This page collects 11 crystals of space group Cm together with their band gap and volume per atom, which we calculated with vdW-DF-C09 using SIESTA.

| crystal | band gap (eV) | volume per atom (Å³) |
|---|---|---|
| TiSn2TeSeS4 | 0.000 | 24.208 |
| Ta3AlCo6Ir2 | 0.000 | 13.034 |
| Al3B3Sb2N4 | 0.000 | 13.932 |
| GeSnBi4Te8 | 0.206 | 32.640 |
| Al2In3N5 | 0.711 | 13.514 |
| YAl3P3N | 1.098 | 19.676 |
| Ga5InN6 | 1.183 | 12.264 |
| Al2GaB3N6 | 1.425 | 8.968 |
| MgZn2O3 | 1.571 | 11.933 |
| Ba2SrTi3O9 | 1.988 | 12.459 |
| YAl3N4 | 2.435 | 12.326 |

Crystals with a larger band gap mostly have a smaller volume per atom, although the trend is not strict. YAl3P3N and Ta3AlCo6Ir2 break the pattern: YAl3P3N has the larger band gap of the two (1.098 eV versus 0.000 eV), and still its volume per atom (19.676 Å³) is larger than that of Ta3AlCo6Ir2 (13.034 Å³).